We compute the maximum lasting d-shell moment and Sommerfeld coefficient of 16 crystals of space group P4/mmm with PBEsol+DMFT, using w2dynamics 1.1.5 on the bands of Quantum ESPRESSO 7.5, and collect the results in the table below. We relax all crystal structures with r2SCAN before these calculations. The DMFT results are for the paramagnetic state at 600 K.

<table>
<tr><th>crystal</th><th>max. lasting moment of a d shell (μB)</th><th>Sommerfeld coefficient γ (mJ/(K²·mol of atoms))</th></tr>
<tr><td>AgPd2Sn</td><td>0.01</td><td>0.97</td></tr>
<tr><td>RhW</td><td>0.03</td><td>1.17</td></tr>
<tr><td>Al2Ru</td><td>0.05</td><td>0.90</td></tr>
<tr><td>Rh2WMo</td><td>0.05</td><td>1.24</td></tr>
<tr><td>Ti2InW</td><td>0.09</td><td>1.75</td></tr>
<tr><td>BaCuO2</td><td>0.10</td><td>0.50</td></tr>
<tr><td>TiAl5Co</td><td>0.15</td><td>1.02</td></tr>
<tr><td>CdCo2Si</td><td>0.19</td><td>2.23</td></tr>
<tr><td>NbAl5Co4</td><td>0.20</td><td>1.23</td></tr>
<tr><td>Ru4SiGe</td><td>0.23</td><td>3.69</td></tr>
<tr><td>Pt3Ru</td><td>0.27</td><td>3.41</td></tr>
<tr><td>TiAl3Ni2</td><td>0.29</td><td>1.57</td></tr>
<tr><td>HfAlCo2</td><td>0.30</td><td>3.21</td></tr>
<tr><td>VIr</td><td>0.32</td><td>3.30</td></tr>
<tr><td>Ti4Al3CoCu8</td><td>0.92</td><td>3.79</td></tr>
<tr><td>TiVN2</td><td>1.28</td><td>4.74</td></tr>
</table>

With 1.28 μB, TiVN2 reaches the largest maximum lasting d-shell moment of the set. AgPd2Sn marks the other end with 0.01 μB. A larger Sommerfeld coefficient mostly goes with a larger maximum lasting d-shell moment in this set. RhW and BaCuO2 illustrate a departure: the Sommerfeld coefficient is 1.17 mJ/(K²·mol of atoms) for RhW and 0.50 mJ/(K²·mol of atoms) for BaCuO2, but the maximum lasting d-shell moment of RhW (0.03 μB) is smaller than that of BaCuO2 (0.10 μB). The 5 crystals that contain titanium have a mean maximum lasting d-shell moment of 0.55 μB, and the remaining ones a mean maximum lasting d-shell moment of 0.16 μB.